# Data brief: change in volume per atom, distance to the site's neighbours and substitution energy of indium-doped crystals that contain carbon

The table lists change in volume per atom, distance to the site's neighbours and substitution energy for 7 indium-doped crystals that contain carbon. All values were calculated with PBEsol in VASP 6.6.1.

| crystal | crystal structure | defect | change in volume (%) | mean distance to neighbours (Å) | substitution energy (eV) |
|---|---|---|---|---|---|
| Cr2AlC | P6_3/mmc | In-doped, cell of 32 atoms | 1.628 | 2.7675 | 1.1 |
| Si4SnC5 | P3m1 | In-doped, cell of 40 atoms | -0.218 | 2.1267 | 0.7 |
| Si3Sn2C | P3m1 | In-doped, cell of 24 atoms | 1.254 | 2.6760 | 0.6 |
| SiSnC | P3m1 | In-doped, cell of 24 atoms | -0.213 | 2.2425 | 0.2 |
| MoSiC2 | P-4m2 | In-doped, cell of 32 atoms | 1.234 | 2.2159 | 0.0 |
| Si4GeC3 | Amm2 | In-doped, cell of 32 atoms | 2.766 | 2.2668 | -0.1 |
| Y2MgC2 | P-6m2 | In-doped, cell of 35 atoms | 0.353 | 2.2037 | -0.2 |

For distance to the site's neighbours, In-doped Cr2AlC leads with 2.7675 Å. In-doped Si4SnC5 comes last with 2.1267 Å. The distance to the site's neighbours and the change in volume per atom tend to rise together. Crystals with a larger distance to the site's neighbours mostly have a larger change in volume per atom. In-doped Cr2AlC goes against this trend. Its distance to the site's neighbours is larger than that of In-doped Si4GeC3, 2.7675 Å against 2.2668 Å. Yet its change in volume per atom is smaller, 1.628 % against 2.766 %. By distance to the site's neighbours, In-doped SiSnC and In-doped Si4GeC3 are almost equal, at 2.2425 Å and 2.2668 Å. By change in volume per atom, they are not, at -0.213 % and 2.766 %. Each defect is neutral. Its energy counts atoms as exchanged with the pure elements.